**Results for crystals of space group P3m1: density, volume per atom, elastic constant C11 and elastic constant C44**

This table gives the density, volume per atom, elastic constant C11 and elastic constant C44 of 10 crystals of space group P3m1. The values are results of calculations with MACE-MPA-0 in MACE.

\begin{tabular}{lrrrr}
\hline
crystal & density (g/cm³) & volume per atom (Å³) & C11 (GPa) & C44 (GPa) \\
\hline
Al4B4Sb5As3 & 4.70 & 21.7 & 107.1 & 28 \\
CrCoTeSe & 7.22 & 18.3 & 115.3 & 29 \\
Co2CuW & 11.94 & 12.7 & 310.4 & 56 \\
Ta2V2CN3 & 11.05 & 9.7 & 532.1 & 105 \\
MgCd3S4 & 3.99 & 25.5 & 72.1 & 13 \\
MgBe3O4 & 2.89 & 8.3 & 283.4 & 50 \\
Si3PbC4 & 5.68 & 12.4 & 333.3 & 75 \\
Mg2Zn2SeS3 & 3.24 & 22.7 & 93.8 & 21 \\
Hf2NbSiC4 & 7.60 & 14.4 & 187.0 & 36 \\
Ge11C & 5.20 & 21.6 & 126.4 & 31 \\
\hline
\end{tabular}

The elastic constant C11 reaches its maximum for Ta2V2CN3 and its minimum for MgCd3S4. The two values are 532.1 GPa and 72.1 GPa. Every crystal holds the same place in the order by elastic constant C44 as in the order by elastic constant C11. The mean elastic constant C11 is 294.7 GPa among the 4 crystals that contain carbon. It is 163.7 GPa among all other entries.